Crystals of space group P-43m that contain carbon: density and lattice parameter a

This page collects the calculated density and lattice parameter a of 9 crystals of space group P-43m that contain carbon, obtained with SevenNet-0 in SevenNet 0.13.0. Mean atomic mass is fixed by the formula and is not a result of the calculations.

| crystal | density (g/cm³) | mean atomic mass (u) | a (Å) |
|---|---|---|---|
| GePb4C3 | 8.63 | 117.18 | 5.65 |
| Ge3Sn4C | 5.66 | 88.09 | 5.91 |
| GeSn4C3 | 6.45 | 72.94 | 5.32 |
| ZrSn3C4 | 6.24 | 61.92 | 5.09 |
| Si4Ge3C | 3.86 | 42.78 | 5.28 |
| SiGe3C4 | 5.19 | 36.75 | 4.55 |
| Ge3C5 | 5.64 | 34.74 | 4.34 |
| Si4GeC3 | 3.61 | 27.63 | 4.67 |
| GeC7 | 4.82 | 19.59 | 3.78 |

A higher density tends to go with a higher mean atomic mass. Ge3C5 goes against this: its density is higher than that of Si4Ge3C (5.64 g/cm³ against 3.86 g/cm³), yet its mean atomic mass is lower (34.74 u against 42.78 u). The lower density of Si4Ge3C comes from its larger volume per atom: 18.417 Å³, against 10.236 Å³ for Ge3C5. This outweighs its heavier atoms.